This table holds 6 elemental crystals. Each row gives the volume per atom, maximum zone-centre phonon frequency without LO shift and density, calculated with RPBE in GPAW 26.7.0.

```json
[
  {"crystal": "C (diamond)", "volume per atom (Å³)": 5.78, "max. phonon at Γ, no LO shift (cm⁻¹)": 1278.97, "density (g/cm³)": 3.5},
  {"crystal": "Si (diamond)", "volume per atom (Å³)": 20.87, "max. phonon at Γ, no LO shift (cm⁻¹)": 497.78, "density (g/cm³)": 2.2},
  {"crystal": "Ge (diamond)", "volume per atom (Å³)": 24.64, "max. phonon at Γ, no LO shift (cm⁻¹)": 271.04, "density (g/cm³)": 4.9},
  {"crystal": "Sn (diamond)", "volume per atom (Å³)": 37.81, "max. phonon at Γ, no LO shift (cm⁻¹)": 170.70, "density (g/cm³)": 5.2},
  {"crystal": "Cd (hcp)", "volume per atom (Å³)": 23.86, "max. phonon at Γ, no LO shift (cm⁻¹)": 82.22, "density (g/cm³)": 7.8},
  {"crystal": "Pb (hcp)", "volume per atom (Å³)": 33.01, "max. phonon at Γ, no LO shift (cm⁻¹)": 50.31, "density (g/cm³)": 10.4}
]
```

The maximum zone-centre phonon frequency without LO shift ranges from 50.31 cm⁻¹ for Pb to 1278.97 cm⁻¹ for C. The maximum zone-centre phonon frequency without LO shift and the density tend to move in opposite directions. A higher maximum zone-centre phonon frequency without LO shift usually goes with a lower density. An exception is C against Si. Its maximum zone-centre phonon frequency without LO shift is higher (1278.97 cm⁻¹ against 497.78 cm⁻¹), yet its density is higher (3.5 g/cm³ against 2.2 g/cm³).